Values of ionisation energy and minimum direct gap in a set of films that contain silicon

All entries in the table come from revTPSS calculations in VASP and give the ionisation energy and minimum direct gap of 10 films that contain silicon. Before the property calculations, each structure was relaxed with r2SCAN.

```
crystal          crystal structure             film  ionisation energy (eV)  minimum direct gap (eV)
Si3Ge2Sn(11-20)               P3m1  8.1 Å, H-capped                   4.649                    1.188
MgSiO3(0001)                   R-3           13.7 Å                   4.875                    4.250
LiSi2N3(110)                Cmc2_1            4.6 Å                   5.179                    3.618
AlSiP3(001)                   Pnma           12.1 Å                   5.185                    0.772
Si3As3N(0001)               P6_3/m            9.6 Å                   5.265                    1.387
Li2SiO3(110)                Cmc2_1            9.3 Å                   5.710                    4.578
SiGeO4(001)                P-42_1m           16.8 Å                   6.278                    1.269
Y2Si2O7(010)                P2_1/c           16.2 Å                   6.407                    4.462
HfSiO4(100)                P-42_1m            9.0 Å                   7.372                    4.778
SiO2(100)                   rutile            4.2 Å                   8.917                    5.012
```

Values of ionisation energy range from 4.649 eV for Si3Ge2Sn(11-20) to 8.917 eV for SiO2(100). The ionisation energy is usually higher where the minimum direct gap is larger. MgSiO3(0001) runs against this trend: its minimum direct gap is larger than that of SiGeO4(001) (4.250 eV against 1.269 eV), yet its ionisation energy is lower (4.875 eV against 6.278 eV). The 6 crystals that contain oxygen have a mean ionisation energy of 6.593 eV, the others one of 5.069 eV.